**Electron affinity, band gap and ionisation energy computed for films with (010) faces**

The table below gives the electron affinity, band gap and ionisation energy of 6 films with (010) faces. All values come from PBEsol+D3 calculations carried out in SIESTA 5.4.2. All structures enter these calculations after a prior relaxation with r2SCAN.

```
crystal	crystal structure	film	electron affinity (eV)	band gap (eV)	ionisation energy (eV)
LaAsTe(010)	Pnma	4.1 Å	4.5	0.43	5.0
Al2PN(010)	Cm	5.2 Å	3.8	1.61	5.4
Mg3ZnCd2Te6(010)	Cm	20.4 Å	3.7	1.72	5.4
GaIn4Sb3As2(010)	Cm	8.9 Å	3.7	0.92	4.6
Zn5HgTe6(010)	Cm	13.0 Å	3.7	1.47	5.2
La3SiI5(010)	P-1	8.7 Å	3.5	0.56	4.0
```

Crystals with a larger band gap mostly have a higher ionisation energy as well. One exception concerns GaIn4Sb3As2(010) and LaAsTe(010): GaIn4Sb3As2(010) has the larger band gap, 0.92 eV compared with 0.43 eV, but its ionisation energy, 4.6 eV, is lower than the 5.0 eV of LaAsTe(010).